Maximum atomic spin moments of crystals of space group P2_1/m

The maximum atomic spin moments tabulated here were calculated for 12 crystals of space group P2_1/m. The calculations used r2SCAN and were run in VASP. The crystal structures were relaxed beforehand with PBE+U, a different method from the one used for the values here. Unlike the other columns, the mean atomic mass is taken from the formula rather than from the calculations.

| crystal | mean atomic mass (u) | max. spin moment of an atom (μB) |
|---|---|---|
| Rb2NaVO4 | 38.6 | 0.00 |
| NaV3O8 | 25.3 | 0.00 |
| KV3O8 | 26.7 | 0.00 |
| RbV3O8 | 30.5 | 0.00 |
| CsV3O8 | 34.5 | 0.00 |
| CrTlO2F2 | 54.4 | 1.20 |
| V2OsReO8 | 50.5 | 1.63 |
| Co2CuAgF6 | 40.3 | 2.74 |
| CrWO3F2 | 46.0 | 3.69 |
| Li2Mn2B2O7 | 19.8 | 3.76 |
| Ca2TaFeO6 | 41.3 | 4.09 |
| VMn2NiO6 | 31.6 | 4.36 |

No clear relationship between the maximum atomic spin moment and the mean atomic mass emerges from this table. Comparing CrWO3F2 with Li2Mn2B2O7 shows that similar maximum atomic spin moments (3.69 μB, 3.76 μB) can coexist with quite different mean atomic masses (46.0 u, 19.8 u).